Maximum atomic spin moments of crystals of space group P-6m2

CP2K calculations with PBEsol gave the maximum atomic spin moments of the 9 crystals of space group P-6m2 set out in the table. The column of mean atomic mass comes from the chemical formula, not from the calculations.

```
crystal    mean atomic mass (u)  max. spin moment of an atom (μB)
Cr3Fe3Sn2                 70.12                              0.00
Ni2BrN                    52.82                              0.00
VPt4Ge                   150.65                              0.00
NbV4MoC6                  38.72                              0.13
VCu2BrN2                  47.66                              0.73
Co6NiPt                   75.92                              1.76
Co2AgPd                   83.04                              1.93
Fe3W3Sn2                 119.56                              2.46
FeCo7                     58.55                              2.53
```

In this table there is no clear relation between maximum atomic spin moment and mean atomic mass. Averaged over the 3 crystals that contain cobalt, the maximum atomic spin moment is 2.07 μB. For the remainder the average is 0.55 μB.